This table holds the density and volume per atom that I calculated for 10 crystals of three elements. The calculations were done with SevenNet-0 in SevenNet 0.13.0. I did not calculate the mean atomic mass. It is taken from the formula of each crystal.

```
crystal,structure,mean atomic mass (u),density (g/cm³),volume per atom (Å³)
Cs3ScI6,Fm-3m,121,3.626,55.2
GePb3Te4,P4/mmm,151,7.464,33.5
V4AlTe8,F-43m,96,5.818,27.5
BaPd2As2,P4/mmm,100,7.373,22.5
K3CeF6,Fm-3m,37,2.744,22.5
CaCu2Sn2,I4/mmm,81,6.188,21.7
HfSnO4,P-42_1m,60,7.873,12.7
FeCo2Ge,Heusler,62,8.681,11.8
ZnGe2O5,P-1,36,5.441,11.1
TaNO,P2_1/c,70,10.694,10.9
```

Crystals with a larger volume per atom mostly have a higher mean atomic mass as well. This does not hold for K3CeF6 and TaNO. Although K3CeF6 has the larger volume per atom (22.5 Å³ against 10.9 Å³), its mean atomic mass of 37 u is lower than that of TaNO, 70 u.